Each row of the table belongs to one of 7 single layers and gives band gap, electron affinity and ionisation energy, calculated with PW91 in GPAW 26.7.0.

```
crystal,band gap (eV),electron affinity (eV),ionisation energy (eV)
PtSe2,1.339,4.433,5.773
AlN,2.883,2.486,5.369
ZrHf2Se3S3,0.877,5.140,6.017
BN,4.593,1.277,5.870
CaI2,3.921,2.873,6.794
WSe2,1.532,3.634,5.166
SnBr2,2.169,4.390,6.559
```

As a rule, a larger electron affinity goes with a smaller band gap in this table. Compare CaI2 with AlN: CaI2 has the larger electron affinity, 2.873 eV against 2.486 eV, and still its band gap (3.921 eV) is larger than that of AlN (2.883 eV).

Of the crystals in the table, BN has the largest band gap, 4.593 eV, and ZrHf2Se3S3 the smallest band gap, 0.877 eV. For the 3 crystals that contain selenium, the mean band gap comes to 1.249 eV. The other crystals give a mean of 3.391 eV.